### Minimum direct gap and formation energy of crystals of space group R3 from calculation

Here you find 16 crystals of space group R3 with their minimum direct gap and formation energy, each calculated with r2SCAN in the unnamed code.

| crystal | minimum direct gap (eV) | formation energy (eV/atom) |
|---|---|---|
| Mg2HfSnO6 | 4.7 | −2.8722 |
| KLiTa2O6 | 3.5 | −2.8757 |
| Lu2MgHfO6 | 5.2 | −3.6201 |
| AlIn2N3 | 1.0 | −0.5391 |
| YGa3O6 | 3.9 | −2.4634 |
| Ge3Sn3P8 | 0.3 | 0.1936 |
| Sc2AlN3 | 2.7 | −1.7880 |
| ScAlBi2O6 | 2.2 | −2.2344 |
| Na2Ta2S3O3 | 1.7 | −1.8368 |
| LuGaIn2O6 | 2.9 | −2.3566 |
| AlGa2InO6 | 3.5 | −2.2829 |
| ScAlIn2O6 | 3.7 | −2.6443 |
| NaLiTaNbO6 | 3.8 | −2.8298 |
| ZnCdSn2O6 | 2.1 | −1.6727 |
| LiV2HO6 | 2.7 | −2.0726 |
| LuGa3O6 | 3.8 | −2.4634 |

Sort the table by minimum direct gap, and the formation energy mostly decreases along it. Compare YGa3O6 and KLiTa2O6: the minimum direct gap is 3.9 eV for YGa3O6 and 3.5 eV for KLiTa2O6, while the formation energy is −2.4634 eV/atom and −2.8757 eV/atom. So YGa3O6 has the larger minimum direct gap but a higher formation energy. If you average the formation energy over the 13 crystals that contain oxygen, you get −2.4788 eV/atom. For the remaining crystals you get −0.7112 eV/atom.